Listed here are 11 crystals of space group Fm-3m together with their elastic constant C44, Poisson's ratio and volume per atom, each obtained from an r2SCAN calculation in the unnamed code.

| crystal | C44 (GPa) | Poisson's ratio | volume per atom (Å³) |
|---|---|---|---|
| K2InAgCl6 | 7.3 | 0.3531 | 27.8 |
| K2AlAgCl6 | 10.0 | 0.3380 | 25.2 |
| SrMnF6 | 6.3 | 0.3366 | 18.6 |
| YCd3 | 38.5 | 0.3282 | 22.7 |
| Zn6SnO8 | 83.9 | 0.3238 | 10.6 |
| Cs2WCl6 | 7.8 | 0.2847 | 30.5 |
| Sr2HfPbO6 | 67.7 | 0.2756 | 14.5 |
| KLaZr2O6 | 73.9 | 0.2701 | 14.2 |
| Rb2SeBr6 | 9.5 | 0.2683 | 33.4 |
| Ba2AlRuO6 | 133.3 | 0.2544 | 12.3 |
| BaTi2PbO6 | 121.5 | 0.2523 | 12.5 |

No crystal here exceeds Rb2SeBr6 in volume per atom, and none falls below Zn6SnO8, whose value of 10.6 Å³ compares with 33.4 Å³ for Rb2SeBr6. As a rule, though with exceptions, a crystal whose elastic constant C44 is higher has a smaller volume per atom. Not every pair follows it, however. For Rb2SeBr6 the elastic constant C44 is 9.5 GPa and for SrMnF6 it is 6.3 GPa, so Rb2SeBr6 has the higher elastic constant C44, but its volume per atom of 33.4 Å³ is larger than the 18.6 Å³ found for SrMnF6.